### Gap between filled and empty levels and defect formation energy of point defects in crystals that contain germanium

For 20 point defects in crystals that contain germanium I calculated the gap between filled and empty levels and defect formation energy with PBE, using GPAW 26.7.0. The results are in the table.

```
crystal    crystal structure                                                                      defect  gap between filled and empty levels (eV)  defect formation energy (eV)
Si2GeSn                P-4m2                                                Sn vacancy, cell of 31 atoms                                      0.00                           2.7
SiGeSnN4              P2_1/m                                         Ge-on-Sn antisite, cell of 28 atoms                                      1.54                          −0.8
Ca2Ge                 I4/mmm  Ge interstitial, +1.5% biaxial strain in the (001) plane, cell of 25 atoms                                      0.00                           2.0
SiGeSn2O8               Cmm2                                   O vacancy (site 3 of 4), cell of 23 atoms                                      2.00                           3.9
SiGe7                   Amm2                           Si-on-Ge antisite (site 2 of 5), cell of 32 atoms                                      0.02                           0.1
Si5GeN8                  I-4                           Ge-on-Si antisite (site 2 of 2), cell of 28 atoms                                      3.57                           2.4
Si3Ge4Sn                P3m1                           Si-on-Ge antisite (site 5 of 8), cell of 48 atoms                                      0.00                           0.0
Si9Ge                     Cm                           Ge-on-Si antisite (site 7 of 9), cell of 30 atoms                                      0.71                           0.0
Ge3N4                 P6_3/m                                   N vacancy (site 1 of 2), cell of 41 atoms                                      0.00                           2.5
Zn2GeSnO6                 R3                           Ge-on-Zn antisite (site 2 of 2), cell of 40 atoms                                      0.47                           2.0
Si5Ge3                   R3m                                  Ge vacancy (site 2 of 3), cell of 31 atoms                                      0.00                           3.0
Si11Ge5                   Pm                                  Ge vacancy (site 2 of 5), cell of 31 atoms                                      0.00                           2.5
Si13Ge3                  R3m                           Si-on-Ge antisite (site 3 of 3), cell of 32 atoms                                      0.49                           0.0
Si2Ge                   Imm2                                         Si-on-Ge antisite, cell of 30 atoms                                      0.67                          −0.1
ZnGeP2                 I-42d                                          Zn-on-P antisite, cell of 32 atoms                                      0.00                           1.8
SiGe3                   C2/m                                           Si interstitial, cell of 33 atoms                                      0.00                           3.1
SiGeO4                    Cc                                  Ge vacancy (site 1 of 2), cell of 23 atoms                                      0.50                          11.6
Si3Ge3N8                  R3                                                Si vacancy, cell of 27 atoms                                      0.03                           9.5
Si3Ge2                   R3m                                           Li interstitial, cell of 41 atoms                                      0.00                           0.3
GeBiSbTe4                  –                          Te vacancy (next to 3 Bi), sheet, cell of 27 atoms                                      0.44                           1.3
```

The defect formation energy did not follow the gap between filled and empty levels in any clear way here. For the defect energies, the defects were neutral and atoms were exchanged with the pure elements.